I calculated the density of states near the Fermi level and Fermi velocity of 6 crystals with the Heusler structure with PBEsol+SOC in Elk 10.4.9 and list the results in the table below. The geometries come from an earlier relaxation with PBEsol, not from the method used for the properties. Note on the mass column: these values follow from the formulas and were not computed.

```
crystal  DOS within 0.2 eV of the Fermi level (states/eV per atom)  mean atomic mass (u)  mean Fermi velocity (×10⁵ m/s)
ZrAlCd2                                                      0.924                  85.8                           3.834
ZrAlGa2                                                      0.898                  64.4                           4.579
TiAlNi2                                                      0.852                  48.1                           2.888
AlNi2Ag                                                      0.581                  63.1                           5.117
AlGaNi2                                                      0.425                  53.5                           7.169
ZrAlCu2                                                      0.313                  61.3                           7.171
```

At the upper end of the Fermi velocity values lies ZrAlCu2 with 7.171 ×10⁵ m/s. At the lower end lies TiAlNi2 with 2.888 ×10⁵ m/s. In general, the Fermi velocity is lower where the density of states near the Fermi level is higher, although the trend is not strict. An exception is found for ZrAlCd2 and TiAlNi2: the density of states near the Fermi level of ZrAlCd2 is higher (0.924 states/eV per atom against 0.852 states/eV per atom), yet its Fermi velocity is higher (3.834 ×10⁵ m/s against 2.888 ×10⁵ m/s).